Calculated mean nearest-neighbour distance and density of crystals of space group I4mm

The table lists the mean nearest-neighbour distance and density of 7 crystals of space group I4mm, as calculated at the MACE-MPA-0 level with MACE 0.3.16.

\begin{tabular}{lrr}
\hline
crystal & mean nearest-neighbour distance (Å) & density (g/cm³) \\
\hline
BaNi2BiAs & 2.647 & 7.79 \\
HfCrMoN3 & 2.074 & 9.54 \\
TaSiGe & 2.732 & 10.07 \\
SrLaCuO4 & 2.122 & 6.24 \\
Al2CoNiRu & 2.466 & 7.07 \\
Au6Pt6WMo3 & 2.800 & 17.51 \\
AlAgPtRu2 & 2.652 & 11.92 \\
\hline
\end{tabular}

Of all entries, Au6Pt6WMo3 has the largest mean nearest-neighbour distance and HfCrMoN3 the smallest, with 2.800 Å and 2.074 Å respectively. A tendency is observed for the density to be higher where the mean nearest-neighbour distance is larger. Not every pair fits. For Al2CoNiRu the mean nearest-neighbour distance is 2.466 Å and the density is 7.07 g/cm³. For HfCrMoN3 they are 2.074 Å and 9.54 g/cm³. The density of Al2CoNiRu is lower, although its mean nearest-neighbour distance is larger.